For 12 crystals that contain sulfur I calculated the density and volume per atom with PBE, using the unnamed plane-wave code. The results are in the table. I took the mean atomic mass directly from the formula, as it did not come out of the calculations.

| crystal | density (g/cm³) | volume per atom (Å³) | mean atomic mass (u) |
|---|---|---|---|
| Be2S (Cmcm) | 1.84 | 15.10 | 16.7 |
| NbInS4 (P6/mmm) | 5.21 | 17.85 | 56.0 |
| MgCd2SO2 (P-3m1) | 4.86 | 17.85 | 52.2 |
| ZnCu2GeS4 (I-4) | 4.27 | 19.12 | 49.2 |
| HfTiS3 (cubic perovskite) | 5.49 | 19.51 | 64.5 |
| Zn3SeS2 (P3m1) | 4.42 | 21.26 | 56.5 |
| Zn3Se2S (P1) | 4.77 | 22.41 | 64.4 |
| ZnCd3SO (P4/mmm) | 5.40 | 23.10 | 75.1 |
| CdS5 (I4/m) | 3.14 | 24.02 | 45.5 |
| CdS (zinc blende) | 4.61 | 26.02 | 72.2 |
| BaS (Pm) | 4.29 | 32.83 | 84.7 |
| Sn3S5 (R32) | 3.07 | 34.88 | 64.6 |

The volume per atom ranged from 15.10 Å³ for Be2S up to 34.88 Å³ for Sn3S5. Crystals with a larger volume per atom mostly had a higher mean atomic mass as well. This did not hold for CdS5 compared with HfTiS3. With a larger volume per atom of 24.02 Å³ against 19.51 Å³, CdS5 still had a lower mean atomic mass, 45.5 u against 64.5 u.